Crystals of space group C2/m and their shear modulus and maximum zone-centre phonon frequency without LO shift

The table below lists the shear modulus and maximum zone-centre phonon frequency without LO shift of 8 crystals of space group C2/m, calculated with PET-MAD-S 1.6 in UPET 0.3.1.

| crystal | shear modulus (GPa) | max. phonon at Γ, no LO shift (cm⁻¹) |
|---|---|---|
| NaAg4I5 | 10.9 | 145 |
| NaCu3S2 | 17.0 | 314 |
| Al4Cu3 | 37.9 | 371 |
| Zr2NbV2Re | 56.8 | 280 |
| Nb2Mo3 | 67.9 | 204 |
| Hf2Ti6CN3 | 102.0 | 647 |
| Sc3AlGa2N6 | 132.0 | 741 |
| W6C5 | 178.9 | 735 |

In general, a higher shear modulus goes with a higher maximum zone-centre phonon frequency without LO shift in this table, though not in every case. This does not hold for Nb2Mo3 and NaCu3S2. The shear modulus of Nb2Mo3 is higher (67.9 GPa against 17.0 GPa), while its maximum zone-centre phonon frequency without LO shift is lower (204 cm⁻¹ against 314 cm⁻¹). For shear modulus, the extremes are W6C5 with 178.9 GPa and NaAg4I5 with 10.9 GPa.